## Table of density, degree of spin polarisation near the Fermi level and maximum atomic spin moment for crystals of space group P3m1

The table lists density, degree of spin polarisation near the Fermi level and maximum atomic spin moment for 8 crystals of space group P3m1, all calculated at the PBE level with GPAW 26.7.0.

```json
[
  {"crystal": "TiTa2CrN4", "density (g/cm³)": 8.732, "degree of spin polarisation (%)": 3.8, "max. spin moment of an atom (μB)": 1.89},
  {"crystal": "Ta2CrRuN4", "density (g/cm³)": 9.719, "degree of spin polarisation (%)": 13.6, "max. spin moment of an atom (μB)": 1.78},
  {"crystal": "CoCuAgIr", "density (g/cm³)": 12.503, "degree of spin polarisation (%)": 36.8, "max. spin moment of an atom (μB)": 1.87},
  {"crystal": "MnHgS2", "density (g/cm³)": 5.396, "degree of spin polarisation (%)": 37.5, "max. spin moment of an atom (μB)": 4.25},
  {"crystal": "AlCo2Cu", "density (g/cm³)": 7.130, "degree of spin polarisation (%)": 56.6, "max. spin moment of an atom (μB)": 1.76},
  {"crystal": "NiPt", "density (g/cm³)": 15.498, "degree of spin polarisation (%)": 64.5, "max. spin moment of an atom (μB)": 0.88},
  {"crystal": "Fe2Co3Ni", "density (g/cm³)": 8.515, "degree of spin polarisation (%)": 66.6, "max. spin moment of an atom (μB)": 2.53},
  {"crystal": "NiPd", "density (g/cm³)": 10.273, "degree of spin polarisation (%)": 73.4, "max. spin moment of an atom (μB)": 0.90}
]
```

Of all entries, NiPt has the highest density (15.498 g/cm³) and MnHgS2 the lowest (5.396 g/cm³). A larger maximum atomic spin moment tends to come with a lower density in this set. Compare TiTa2CrN4 with AlCo2Cu. The maximum atomic spin moment of TiTa2CrN4 is 1.89 μB, that of AlCo2Cu 1.76 μB, and yet the density of TiTa2CrN4 (8.732 g/cm³) is higher than that of AlCo2Cu (7.130 g/cm³). The 3 crystals that contain nickel have a mean density of 11.429 g/cm³. The others average 8.696 g/cm³.